For 16 point defects in crystals that contain phosphorus, the distance to the site's neighbours, maximum gap near the Fermi level and change in volume per atom were calculated with LDA, using VASP. The values are given in the table below.

```json
[
  {"crystal": "Ga2AsP", "crystal structure": "Pm", "defect": "C-doped, cell of 24 atoms", "mean distance to neighbours (Å)": 2.0198, "max. gap near the Fermi level (eV)": 0.83, "change in volume (%)": -4.965},
  {"crystal": "Al3As2P", "crystal structure": "I-4m2", "defect": "N-doped, cell of 30 atoms", "mean distance to neighbours (Å)": 1.9783, "max. gap near the Fermi level (eV)": 1.25, "change in volume (%)": -4.383},
  {"crystal": "CdP2", "crystal structure": "Pna2_1", "defect": "25% Au", "mean distance to neighbours (Å)": 2.4087, "max. gap near the Fermi level (eV)": 1.03, "change in volume (%)": -3.339},
  {"crystal": "GaAlP2", "crystal structure": "P3m1", "defect": "C-doped, cell of 36 atoms", "mean distance to neighbours (Å)": 2.0072, "max. gap near the Fermi level (eV)": 1.38, "change in volume (%)": -2.613},
  {"crystal": "Al2Ga2InP5", "crystal structure": "Imm2", "defect": "25% Si", "mean distance to neighbours (Å)": 2.2813, "max. gap near the Fermi level (eV)": 0.89, "change in volume (%)": -1.400},
  {"crystal": "InP", "crystal structure": "zinc blende", "defect": "Ga-doped, cell of 32 atoms", "mean distance to neighbours (Å)": 2.3700, "max. gap near the Fermi level (eV)": 0.64, "change in volume (%)": -1.393},
  {"crystal": "GaIn2P3", "crystal structure": "P3m1", "defect": "Mg-doped, cell of 24 atoms", "mean distance to neighbours (Å)": 2.4636, "max. gap near the Fermi level (eV)": 0.63, "change in volume (%)": -0.630},
  {"crystal": "AlIn3As3P", "crystal structure": "R3m", "defect": "8.33% Mg", "mean distance to neighbours (Å)": 2.5222, "max. gap near the Fermi level (eV)": 0.36, "change in volume (%)": -0.484},
  {"crystal": "AlGa4P5", "crystal structure": "R3m", "defect": "6.67% Si", "mean distance to neighbours (Å)": 2.3512, "max. gap near the Fermi level (eV)": 0.99, "change in volume (%)": 0.491},
  {"crystal": "Mg3P2", "crystal structure": "Ia-3", "defect": "As-doped, cell of 40 atoms", "mean distance to neighbours (Å)": 2.6092, "max. gap near the Fermi level (eV)": 1.46, "change in volume (%)": 0.549},
  {"crystal": "RuP4", "crystal structure": "P-1", "defect": "8.33% Si", "mean distance to neighbours (Å)": 2.3275, "max. gap near the Fermi level (eV)": 0.89, "change in volume (%)": 0.674},
  {"crystal": "NiSi3P4", "crystal structure": "I-42m", "defect": "Al-doped, cell of 32 atoms", "mean distance to neighbours (Å)": 2.3324, "max. gap near the Fermi level (eV)": 0.24, "change in volume (%)": 0.891},
  {"crystal": "Ga5AsP4", "crystal structure": "R3m", "defect": "Mg-doped, cell of 30 atoms", "mean distance to neighbours (Å)": 2.4594, "max. gap near the Fermi level (eV)": 1.32, "change in volume (%)": 1.176},
  {"crystal": "AlGa4As3P2", "crystal structure": "R3m", "defect": "Sb-doped, cell of 30 atoms", "mean distance to neighbours (Å)": 2.5535, "max. gap near the Fermi level (eV)": 0.63, "change in volume (%)": 1.667},
  {"crystal": "AlGa2AsP2", "crystal structure": "P3m1", "defect": "12.5% Sn", "mean distance to neighbours (Å)": 2.5550, "max. gap near the Fermi level (eV)": 0.43, "change in volume (%)": 2.971},
  {"crystal": "Ga4AsP3", "crystal structure": "Pmm2", "defect": "25% Sn", "mean distance to neighbours (Å)": 2.5860, "max. gap near the Fermi level (eV)": 0.41, "change in volume (%)": 8.312}
]
```

For most entries, a larger distance to the site's neighbours is accompanied by a larger change in volume per atom. An exception is found in Mg-doped GaIn2P3 and Al-doped NiSi3P4: Mg-doped GaIn2P3 has the larger distance to the site's neighbours of the two (2.4636 Å against 2.3324 Å), yet its change in volume per atom is smaller than that of Al-doped NiSi3P4 (-0.630 % against 0.891 %). As-doped Mg3P2 (distance to the site's neighbours 2.6092 Å, change in volume per atom 0.549 %) and Ga4AsP3 with 25% Sn (distance to the site's neighbours 2.5860 Å, change in volume per atom 8.312 %) agree closely in the first property but not in the second. The smallest distance to the site's neighbours is obtained for N-doped Al3As2P, with 1.9783 Å, and the largest for As-doped Mg3P2, with 2.6092 Å.